**Lattice parameter a, lattice parameter b, formation energy and density for a set of crystals of space group Imma that contain tellurium**

In this exercise we examine 7 crystals of space group Imma that contain tellurium. The table reports their lattice parameter a, lattice parameter b, formation energy and density, each calculated with MACE-MPA-0 as implemented in MACE.

| crystal | a (Å) | b (Å) | formation energy (eV/atom) | density (g/cm³) |
|---|---|---|---|---|
| In2TeN | 6.3932 | 7.0715 | 0.248 | 5.511 |
| LiPTeO6 | 6.4571 | 7.0521 | -1.589 | 4.042 |
| CdPb3Te4 | 6.5075 | 6.5027 | -0.390 | 7.622 |
| BaCu2PbTe4 | 6.8730 | 6.8491 | -0.558 | 6.563 |
| In2PTe | 7.0258 | 7.2148 | -0.076 | 5.493 |
| LiTaTeO6 | 7.3277 | 7.3262 | -1.999 | 4.934 |
| LiBiTeO6 | 7.4028 | 7.4340 | -1.131 | 5.046 |

On the whole, crystals with a larger lattice parameter a also have a larger lattice parameter b. Consider, as a counterexample, CdPb3Te4 and In2TeN. The lattice parameter a is 6.5075 Å for CdPb3Te4 and 6.3932 Å for In2TeN, whereas the lattice parameter b is 6.5027 Å and 7.0715 Å, so the lattice parameter b of CdPb3Te4 is smaller despite its larger lattice parameter a. If we separate the 3 crystals that contain oxygen from the rest, we find a mean lattice parameter a of 7.0625 Å for them and of 6.6999 Å for the others. Whether each of these crystals can be made is not settled by calculations of this kind. Some of them exist only on paper.